Transverse speed of sound, elastic constant C12, mean nearest-neighbour distance and elastic constant C44 across crystals that contain tellurium

Below are transverse speed of sound, elastic constant C12, mean nearest-neighbour distance and elastic constant C44 of 9 crystals that contain tellurium, calculated with PET-OMat-S using UPET.

```
crystal	structure	transverse speed of sound (km/s)	C12 (GPa)	mean nearest-neighbour distance (Å)	C44 (GPa)
CdNiTeSe	R3m	1.14	43	2.474	8
BeCu2GeTe4	I-4	2.10	40	2.516	34
FeNiTe2	P-3m1	2.26	83	2.603	39
InAuTeSe	R3m	1.16	48	2.727	7
MgHg4Te2Se3	R3m	1.42	29	2.735	11
MgCd2Te2Se	P3m1	1.69	27	2.736	12
Pt4GeTe5	R-3m	1.71	60	2.796	60
Hg2SnTe2Se	P-3m1	1.14	34	3.028	9
Ge3SnTe4	R-3m	2.07	17	3.032	43
```

For the 5 entries that contain selenium, the transverse speed of sound averages 1.31 km/s. The remaining ones average 2.04 km/s. A higher elastic constant C44 usually goes with a higher transverse speed of sound. One exception is Pt4GeTe5. Its elastic constant C44 is higher than that of BeCu2GeTe4 (60 GPa vs 34 GPa), but its transverse speed of sound is lower (1.71 km/s vs 2.10 km/s).